Distance to the site's neighbours, change in volume per atom and substitution energy of silver-doped crystals that contain nickel

Each row gives one of 10 silver-doped crystals that contain nickel. The columns hold the distance to the site's neighbours, change in volume per atom and substitution energy, as calculated with MACE-MPA-0 in MACE 0.3.16.

```
crystal     crystal structure                      defect  mean distance to neighbours (Å)  change in volume (%)  substitution energy (eV)
CaMgNi4                 F-43m  Ag-doped, cell of 24 atoms                            2.944                  0.16                       0.6
FeNi6Pt                 Fm-3m  Ag-doped, cell of 32 atoms                            2.576                  0.35                       1.5
FeCoNiPt                 Pmmm  Ag-doped, cell of 32 atoms                            2.698                  1.52                       0.9
NiCuPd4Sn2               Pmmm  Ag-doped, cell of 32 atoms                            2.846                  1.81                       0.4
Ni2PtIrSi4                 Pm  Ag-doped, cell of 32 atoms                            2.698                  2.06                       2.0
YNi2Si2                I4/mmm  Ag-doped, cell of 25 atoms                            2.491                  2.11                       1.4
Ni3Si              Cu3Au type  Ag-doped, cell of 32 atoms                            2.572                  2.22                       1.9
Ni                        fcc  Ag-doped, cell of 27 atoms                            2.562                  2.28                       1.2
CoNi4Si10                Immm  Ag-doped, cell of 30 atoms                            2.555                  3.65                       3.5
CoNiSi4                P4/mmm  Ag-doped, cell of 24 atoms                            2.543                  3.76                       3.5
```

Of all entries, Ag-doped CaMgNi4 shows the largest distance to the site's neighbours (2.944 Å). The smallest distance to the site's neighbours belongs to Ag-doped YNi2Si2 (2.491 Å). Sorting by distance to the site's neighbours roughly sorts by change in volume per atom in the opposite direction. The match is not exact. Ag-doped NiCuPd4Sn2 and Ag-doped FeNi6Pt do not fit the tendency. The distance to the site's neighbours is 2.846 Å for Ag-doped NiCuPd4Sn2 and 2.576 Å for Ag-doped FeNi6Pt. The change in volume per atom is 1.81 % for Ag-doped NiCuPd4Sn2 and 0.35 % for Ag-doped FeNi6Pt, so the change in volume per atom of Ag-doped NiCuPd4Sn2 is larger. The 5 crystals that contain silicon have a mean distance to the site's neighbours of 2.572 Å. The others have a mean of 2.725 Å.

The defects are neutral. Their energies are for atoms exchanged with the pure elements.